Below you find the minimum optical phonon frequency, Young's modulus and maximum zone-centre phonon frequency without LO shift for 9 crystals of four elements. The numbers are calculated values. We used PBEsol in VASP 6.6.1.

```
crystal             min. optical phonon at Γ (cm⁻¹)  Young's modulus (GPa)  max. phonon at Γ, no LO shift (cm⁻¹)
TiCr2WC2 (P4mm)                               144.6                  425.6                                729.53
CsLiNb2O6 (P4/mmm)                           -258.6                  258.4                                805.54
InB2Sb2As (Imm2)                               60.4                  134.9                                592.82
AlGa4As2P3 (R3m)                               46.6                  118.9                                438.73
Al2In3SbP4 (Cm)                                36.8                   86.2                                415.11
NaLaMg4As4 (P2/m)                              80.1                   82.5                                298.02
GaIn3SbP3 (Pm)                                 30.4                   77.5                                320.22
KTiCuN2 (P-4m2)                                89.8                   63.0                                541.04
KPb2PCl2 (P-6m2)                               42.4                   40.5                                235.30
```

Of all crystals here, TiCr2WC2 has the highest Young's modulus: 425.6 GPa. KPb2PCl2 has the lowest Young's modulus: 40.5 GPa. Compare the maximum zone-centre phonon frequency without LO shift with the Young's modulus. On the whole, a higher maximum zone-centre phonon frequency without LO shift comes with a higher Young's modulus. Compare KTiCuN2 with Al2In3SbP4. The maximum zone-centre phonon frequency without LO shift is 541.04 cm⁻¹ for KTiCuN2 and 415.11 cm⁻¹ for Al2In3SbP4. By the tendency, you would expect the opposite of what we find: the Young's modulus of KTiCuN2 is lower, 63.0 GPa against 86.2 GPa. The mean Young's modulus is 80.8 GPa for the 4 crystals that contain phosphorus. It is 192.9 GPa for all the others. How should we read a negative phonon frequency? By convention it marks an imaginary frequency. So a negative entry in this table means the structure is unstable in its present form.